This table holds calculated volume per atom and density for 10 crystals that contain tin. The method is r2SCAN, and the program is GPAW. Mean atomic mass comes straight from the formula, not from the calculations.

| crystal | volume per atom (Å³) | density (g/cm³) | mean atomic mass (u) |
|---|---|---|---|
| MgAuSn (half-Heusler) | 22.29 | 8.44 | 113.33 |
| CsSnBr3 (cubic perovskite) | 39.83 | 4.10 | 98.27 |
| LiMgAuSn (F-43m) | 18.27 | 7.88 | 86.73 |
| CdSn3S4 (Pm-3m) | 23.33 | 5.31 | 74.60 |
| Si3Ge11Sn2 (Pm) | 23.70 | 4.91 | 70.04 |
| Si7Sn5 (Cm) | 25.75 | 4.25 | 65.85 |
| CaHf2SnO6 (Amm2) | 14.07 | 7.22 | 61.18 |
| CdCu2SnS4 (I-42m) | 21.25 | 4.75 | 60.81 |
| Si11Sn5 (Pm) | 24.24 | 3.86 | 56.41 |
| SnC7 (P-43m) | 8.07 | 5.22 | 25.35 |

Crystals with a larger volume per atom mostly have a lower density. Compare MgAuSn and SnC7. The volume per atom of MgAuSn is larger, 22.29 Å³ against 8.07 Å³, but its density is higher: 8.44 g/cm³ against 5.22 g/cm³. Compared with SnC7, MgAuSn has more volume per atom and still the higher density. That follows from its heavier atoms, 113.33 u on average against 25.35 u, since density is mean atomic mass divided by volume per atom. Mean density: 4.34 g/cm³ for the 3 crystals that contain silicon, 6.13 g/cm³ for all others.